The table below gives the band gaps of 10 crystals that contain oxygen, as calculated with r2SCAN+D3(BJ) in GPAW 26.7.0. Unlike the other columns, the mean atomic mass follows from the formula and not from the calculations.

| crystal | band gap (eV) | mean atomic mass (u) |
|---|---|---|
| Bi2S2O (P4/nmm) | 1.1 | 99.6 |
| CdSnO2 (P4/nmm) | 1.0 | 65.8 |
| ZnSn5O6 (Pmm2) | 0.3 | 62.9 |
| In2O3 (R-3c) | 1.9 | 55.5 |
| TeO2 (Aea2) | 0.0 | 53.2 |
| MgSnO2 (I4mm) | 2.4 | 43.8 |
| MgSnO2 (P4mm) | 1.8 | 43.8 |
| GeO2 (P6_322) | 4.0 | 34.9 |
| ZnBe3O4 (I-42m) | 5.2 | 19.6 |
| Si2H2O3 (R-3) | 6.9 | 15.2 |

A tendency can be seen for the mean atomic mass to be lower where the band gap is larger. An exception is seen with Bi2S2O and TeO2: Bi2S2O has the larger band gap (1.1 eV against 0.0 eV), yet its mean atomic mass (99.6 u) is higher than that of TeO2 (53.2 u).